For 9 films with (11-20) faces, the band gap and ionisation energy were calculated with r2SCAN+D4 using the unnamed code. The results are given below. The crystal structures had been relaxed beforehand with PBEsol.

| crystal | crystal structure | film | band gap (eV) | ionisation energy (eV) |
|---|---|---|---|---|
| Al2GaAs3(11-20) | P3m1 | 10.0 Å | 1.0 | 5.47 |
| GaInSb2(11-20) | R3m | 6.7 Å | 0.2 | 4.77 |
| Na3I2Br(11-20) | P-6m2 | 6.5 Å | 4.2 | 6.16 |
| In2AsP(11-20) | R3m | 8.5 Å | 1.4 | 5.30 |
| Al2O3(11-20) | R-3 | 9.6 Å | 4.4 | 7.64 |
| InF3(11-20) | R-3c | 5.4 Å | 4.3 | 10.14 |
| Zn2Hg3Te4Se(11-20) | R3m | 8.8 Å | 1.3 | 5.29 |
| ZnHgSeS(11-20) | P3m1 | 10.1 Å | 1.4 | 5.74 |
| GaIn3N4(11-20) | R3m | 8.6 Å | 0.7 | 5.35 |

As a rule, though with exceptions, the crystals with a higher ionisation energy also have a larger band gap. The tendency does not hold for Al2GaAs3(11-20) and In2AsP(11-20). The ionisation energy of Al2GaAs3(11-20) is higher, 5.47 eV against 5.30 eV, but its band gap, 1.0 eV, is smaller than that of In2AsP(11-20), 1.4 eV.